Crystals of three elements compared by volume per atom and density

For 8 crystals of three elements, the volume per atom and density below were computed with rev-vdW-DF2 using Quantum ESPRESSO 7.5. Mean atomic mass comes from the formula, not from the calculations.

```json
[
  {"crystal": "PdGeTe3 (C2/m)", "volume per atom (Å³)": 30.221, "density (g/cm³)": 6.2, "mean atomic mass (u)": 112.37},
  {"crystal": "Pb4Se3S (Pmm2)", "volume per atom (Å³)": 28.667, "density (g/cm³)": 7.9, "mean atomic mass (u)": 137.22},
  {"crystal": "PbPTe3 (R-3)", "volume per atom (Å³)": 32.877, "density (g/cm³)": 6.3, "mean atomic mass (u)": 124.19},
  {"crystal": "Mo2Te3S (P-3m1)", "volume per atom (Å³)": 23.540, "density (g/cm³)": 7.1, "mean atomic mass (u)": 101.13},
  {"crystal": "ReMo3S8 (Pmm2)", "volume per atom (Å³)": 17.805, "density (g/cm³)": 5.7, "mean atomic mass (u)": 60.88},
  {"crystal": "ReSeS (R3m)", "volume per atom (Å³)": 18.721, "density (g/cm³)": 8.8, "mean atomic mass (u)": 99.08},
  {"crystal": "Ge2SeS (Amm2)", "volume per atom (Å³)": 21.527, "density (g/cm³)": 4.9, "mean atomic mass (u)": 64.07},
  {"crystal": "GeSeS (P3m1)", "volume per atom (Å³)": 21.396, "density (g/cm³)": 4.8, "mean atomic mass (u)": 61.22}
]
```

Crystals with a higher mean atomic mass mostly have a larger volume per atom as well. Compare Pb4Se3S and PdGeTe3: the mean atomic mass is 137.22 u against 112.37 u, so higher for Pb4Se3S, but the volume per atom of Pb4Se3S, 28.667 Å³, is smaller than the 30.221 Å³ of PdGeTe3.